## Table of lattice parameter b and minimum optical phonon frequency for crystals of space group Pmmm that contain copper

We calculate the lattice parameter b and minimum optical phonon frequency of 13 crystals of space group Pmmm that contain copper with PET-OMAD-S in UPET 0.3.1, and the table below gives the results.

| crystal | b (Å) | min. optical phonon at Γ (cm⁻¹) |
|---|---|---|
| Cu3Ag3AsN | 4.696 | -251 |
| Li3Cu3AsN | 4.598 | -242 |
| Al3CuPtRh | 4.139 | -65 |
| Al3CuPtIr | 4.163 | -63 |
| Al3CuPtRu | 4.087 | -62 |
| GaCdCu | 4.112 | 52 |
| ZnGaCu | 4.158 | 56 |
| AlGaCu | 4.060 | 65 |
| Ta2AlCu | 4.024 | 69 |
| CoCuAgSn | 3.890 | 87 |
| TiTaCu2 | 3.786 | 98 |
| Al5Cu | 3.864 | 98 |
| Ti2AlCu | 3.860 | 156 |

Ti2AlCu has the highest minimum optical phonon frequency in the table, 156 cm⁻¹, and Cu3Ag3AsN has the lowest minimum optical phonon frequency, -251 cm⁻¹. We see lattice parameter b and minimum optical phonon frequency move in opposite directions in most rows: a crystal with a larger lattice parameter b usually has a lower minimum optical phonon frequency. ZnGaCu and Al3CuPtRu go against this tendency: ZnGaCu has the larger lattice parameter b (4.158 Å against 4.087 Å), yet its minimum optical phonon frequency is higher, 56 cm⁻¹ against -62 cm⁻¹. A minus sign in front of a phonon frequency in the table denotes an imaginary frequency, and an imaginary frequency means that the structure is not stable in this form.